**Results for crystals that contain molybdenum: mean nearest-neighbour distance and Young's modulus**

This table collects calculated values of mean nearest-neighbour distance and Young's modulus for 17 crystals that contain molybdenum. The calculations used PET-MAD-S 1.6+D3(BJ) as implemented in UPET.

```
crystal             mean nearest-neighbour distance (Å)  Young's modulus (GPa)
W2MoSi4Ge2 (C2)                                    2.55                 357.75
LiMoBiO6 (Imma)                                    2.00                 160.67
WMoO4 (P-3m1)                                      2.03                 145.62
W3MoS2O6 (Cm)                                      2.09                 137.62
WMoTe2S2 (Cm)                                      2.51                  91.47
NbReMo2S8 (Pm)                                     2.40                  89.33
Mo4Te2Se3S3 (Pm)                                   2.49                  82.65
Mo3Se2S4 (P1)                                      2.43                  81.93
Mo2TeSe3 (Pmc2_1)                                  2.55                  81.09
MoTeSe (R3m)                                       2.60                  79.34
Mo2TeSe3 (Imm2)                                    2.56                  77.92
Mo4Te3S5 (Pm)                                      2.48                  73.73
Mo5Te2Se8 (Cm)                                     2.55                  70.89
WMoTe2Se2 (Pmn2_1)                                 2.61                  61.72
W3MoTe4Se4 (Pmm2)                                  2.58                  56.51
WMoTe4 (P-6m2)                                     2.72                  52.45
MoTeSe (Pmn2_1)                                    2.60                  43.34
```

Crystals with a larger mean nearest-neighbour distance tend to have a lower Young's modulus. Compare W2MoSi4Ge2 with NbReMo2S8. The mean nearest-neighbour distance is 2.55 Å for W2MoSi4Ge2 and 2.40 Å for NbReMo2S8. The Young's modulus, however, is 357.75 GPa for W2MoSi4Ge2 and 89.33 GPa for NbReMo2S8, so it is higher for W2MoSi4Ge2. The mean nearest-neighbour distance is largest for WMoTe4 (2.72 Å). It is smallest for LiMoBiO6 (2.00 Å).